**Computed refractive index at 589 nm and formation energy of crystals that contain mercury**

In this experiment 11 crystals that contain mercury were calculated with r2SCAN in VASP, and their refractive index at 589 nm and formation energy are set out below. Only the mean atomic mass is not a computed value. It is given by the formula of each crystal.

```
crystal       structure  refractive index at 589 nm  mean atomic mass (u)  formation energy (eV/atom)
HgS           rock salt                        3.85                116.33                     -0.0453
HgS            P6_3/mmc                        2.58                116.33                     -0.1140
HgSe           P6_3/mmc                        2.73                139.78                     -0.1328
Cu2HgGeTe2S2       Fmm2                        3.15                 89.95                     -0.2202
HgSnSe             Cmme                        4.56                132.76                     -0.2627
Ag2HgSnSe2S2       Amm2                        2.83                 94.64                     -0.2919
Ag2HgSnSe2S2         C2                        2.81                 94.64                     -0.2926
Ag2HgSnSe2S2         Cm                        2.82                 94.64                     -0.2936
CuAgHgSiSe4         I-4                        2.84                 89.50                     -0.3322
Cu2HgGeS4         I-42m                        3.01                 66.07                     -0.3849
Zn3Hg2TeS4          R3m                        2.83                 85.32                     -0.5592
```

The refractive index at 589 nm ranges from 2.58 for HgS (P6_3/mmc) to 4.56 for HgSnSe. Between mean atomic mass and refractive index at 589 nm the table reveals no consistent trend.